Results for crystals that contain rhodium: calculated density and maximum zone-centre phonon frequency without LO shift

Calculations with r2SCAN in the unnamed code provided the density and maximum zone-centre phonon frequency without LO shift of 11 crystals that contain rhodium, which are presented in the following table.

| crystal | structure | density (g/cm³) | max. phonon at Γ, no LO shift (cm⁻¹) |
|---|---|---|---|
| AlCuRh2 | Pmm2 | 9.299 | 327.5 |
| Al2PtRh | P4/mmm | 10.579 | 390.3 |
| MnRh2Ge | Heusler | 10.066 | 248.2 |
| YRh | CsCl type | 7.992 | 144.2 |
| RhAs2 | P2_1/c | 8.009 | 295.5 |
| RhRu3 | Cu3Au type | 12.427 | 173.5 |
| HfRhP | half-Heusler | 9.944 | 250.9 |
| Ta2Al5Rh | P4/mmm | 7.987 | 349.6 |
| PtRh | P4/nmm | 17.042 | 232.8 |
| ErRh3C | Pm-3m | 11.454 | 332.0 |
| VRh | CsCl type | 9.172 | 183.0 |

- The maximum zone-centre phonon frequency without LO shift ranges from 144.2 cm⁻¹ for YRh to 390.3 cm⁻¹ for Al2PtRh.
- Taken across the table, maximum zone-centre phonon frequency without LO shift and density vary without any evident pattern between them.
- Taking separately the 3 crystals that contain aluminium, one finds a mean maximum zone-centre phonon frequency without LO shift of 355.8 cm⁻¹ for them and of 232.5 cm⁻¹ for the rest.